Films with (11-20) faces that contain antimony: mean nearest-neighbour distance and band gap

The following table gives calculated values for the mean nearest-neighbour distance and band gap of 12 films with (11-20) faces that contain antimony. All values come from PBEsol calculations performed in VASP 6.6.1.

```json
[
  {"crystal": "NaSbTe2(11-20)", "crystal structure": "R-3m", "film": "6.5 Å", "mean nearest-neighbour distance (Å)": 3.041, "band gap (eV)": 0.173},
  {"crystal": "SrCd2Sb2(11-20)", "crystal structure": "–", "film": "9 Å, Sb at the surface", "mean nearest-neighbour distance (Å)": 2.924, "band gap (eV)": 0.673},
  {"crystal": "Sb(11-20)", "crystal structure": "R-3m", "film": "4.3 Å", "mean nearest-neighbour distance (Å)": 2.874, "band gap (eV)": 0.000},
  {"crystal": "Ga4InSb5(11-20)", "crystal structure": "R3m", "film": "8.8 Å", "mean nearest-neighbour distance (Å)": 2.659, "band gap (eV)": 0.529},
  {"crystal": "Al2SbAs(11-20)", "crystal structure": "R3m", "film": "6.3 Å", "mean nearest-neighbour distance (Å)": 2.506, "band gap (eV)": 0.000},
  {"crystal": "CaZrNi2Sb2(11-20)", "crystal structure": "R3m", "film": "4.3 Å", "mean nearest-neighbour distance (Å)": 2.485, "band gap (eV)": 0.390},
  {"crystal": "Al2Ga4Sb3As3(11-20)", "crystal structure": "–", "film": "8 Å, Sb at the surface", "mean nearest-neighbour distance (Å)": 2.472, "band gap (eV)": 0.426},
  {"crystal": "Al2Ga2SbAs3(11-20)", "crystal structure": "R3m", "film": "4.1 Å", "mean nearest-neighbour distance (Å)": 2.430, "band gap (eV)": 1.554},
  {"crystal": "AlGa2SbP2(11-20)", "crystal structure": "–", "film": "8 Å, Sb at the surface", "mean nearest-neighbour distance (Å)": 2.388, "band gap (eV)": 0.838},
  {"crystal": "Ga4SbAsN2(11-20)", "crystal structure": "–", "film": "7 Å, Sb at the surface", "mean nearest-neighbour distance (Å)": 2.053, "band gap (eV)": 0.544},
  {"crystal": "Li2TaSbO6(11-20)", "crystal structure": "R-3", "film": "10.3 Å", "mean nearest-neighbour distance (Å)": 1.931, "band gap (eV)": 2.319},
  {"crystal": "PbSbAsO6(11-20)", "crystal structure": "P312", "film": "10.3 Å", "mean nearest-neighbour distance (Å)": 1.912, "band gap (eV)": 2.479}
]
```

The mean nearest-neighbour distance ranges from 1.912 Å for PbSbAsO6(11-20) to 3.041 Å for NaSbTe2(11-20). A larger band gap is usually accompanied by a smaller mean nearest-neighbour distance in this table. An exception is SrCd2Sb2(11-20) compared with CaZrNi2Sb2(11-20). Its band gap is larger: 0.673 eV versus 0.390 eV. Its mean nearest-neighbour distance is larger: 2.924 Å versus 2.485 Å.